Here are 9 point defects in crystals that contain carbon with their defect formation energy, outward shift of the neighbours and maximum shift of a host atom. None of these numbers were measured. They come from SevenNet-l3i5 calculations run in SevenNet.

\begin{tabular}{lrrrrr}
\hline
crystal & crystal structure & defect & defect formation energy (eV) & mean outward shift of neighbours (Å) & max. shift of a host atom (Å) \\
\hline
Hf2TaNbC4 & C2/m & Hf vacancy (site 3 of 3), cell of 31 atoms & 6.32 & 0.1 & 0.083 \\
TiTaC2 & Pmm2 & Ti vacancy, cell of 31 atoms & 5.39 & 0.2 & 0.274 \\
Hf2CN & P2/m & Hf vacancy (site 1 of 4), cell of 23 atoms & 5.10 & 0.1 & 0.131 \\
Si4SnC5 & R3m & C-on-Si antisite (site 4 of 4), cell of 30 atoms & 4.69 & -0.2 & 0.237 \\
Ta3AlC2 & P6\_3/mmc & Ta vacancy (3-fold site), cell of 47 atoms & 3.13 & 0.1 & 0.069 \\
WSiC2 & P6\_3mc & W vacancy, cell of 31 atoms & 2.60 & 0.0 & 0.171 \\
Si3C2 & R-3m & C vacancy (site 2 of 2), cell of 39 atoms & 2.21 & -0.1 & 0.129 \\
NbGaC2 & P6\_3mc & Ga-on-Nb antisite, cell of 32 atoms & 1.79 & 0.0 & 0.304 \\
Si4GeC & P3m1 & C vacancy, cell of 23 atoms & -0.96 & -1.5 & 1.467 \\
\hline
\end{tabular}

The outward shift of the neighbours ranges from -1.5 Å for the C vacancy in Si4GeC up to 0.2 Å for the Ti vacancy in TiTaC2. There is a clear trend. A larger outward shift of the neighbours tends to come with a higher defect formation energy. A few crystals may break it. The tendency does not hold for the Ga-on-Nb antisite in NbGaC2 and the C-on-Si antisite in Si4SnC5. With 0.0 Å against -0.2 Å, the Ga-on-Nb antisite in NbGaC2 has the larger outward shift of the neighbours, but with 1.79 eV against 4.69 eV, its defect formation energy is lower. The 4 crystals that contain silicon have a mean outward shift of the neighbours of -0.5 Å. The others average 0.1 Å.